# Table of volume per atom and density, crystals that contain potassium

Listed here are 12 crystals that contain potassium together with their volume per atom and density, each calculated with PET-MAD-S 1.6 in UPET 0.3.1.

```
crystal          structure  volume per atom (Å³)  density (g/cm³)
KHf2BiO6             Fm-3m                13.803              8.4
K2TaVO6             P4/mmm                11.894              5.7
CsKPtC2               P3m1                26.504              4.9
KTaS3     cubic perovskite                22.683              4.6
KAgO                I4/mmm                22.002              4.1
KAgSnF6              F-43m                18.482              3.8
K2AgCl3              P-3m1                27.178              3.0
K3TeH                Pm-3m                29.942              2.7
K2SnCl6             P4/mnc                28.015              2.7
K2PdCl4             P4/mmm                29.101              2.7
CsK3Cl4              Pm-3m                34.882              2.3
KCl              CsCl type                26.771              2.3
```

The volume per atom ranges from 11.894 Å³ for K2TaVO6 to 34.882 Å³ for CsK3Cl4. Crystals with a higher density tend to have a smaller volume per atom.

The tendency does not hold for CsKPtC2 and KAgSnF6. Although the density of CsKPtC2 is higher (4.9 g/cm³, compared with 3.8 g/cm³), its volume per atom of 26.504 Å³ is larger than the 18.482 Å³ of KAgSnF6. Density follows from the mean atomic mass and the volume per atom. For CsKPtC2 the heavier atoms, at 78 u on average against 42 u for KAgSnF6, more than compensate for its larger volume per atom, so CsKPtC2 is the denser. The comparison of K3TeH with KCl gives one more exception. K3TeH has the higher density (2.7 g/cm³, against 2.3 g/cm³ for KCl), while its volume per atom of 29.942 Å³ is nonetheless larger than the 26.771 Å³ found for KCl. The higher density of K3TeH despite its larger volume per atom is explained by its mean atomic mass, which is 49 u, compared with 37 u for KCl. The mean volume per atom is 15.900 Å³ among the 3 crystals that contain oxygen and 27.062 Å³ among those that do not.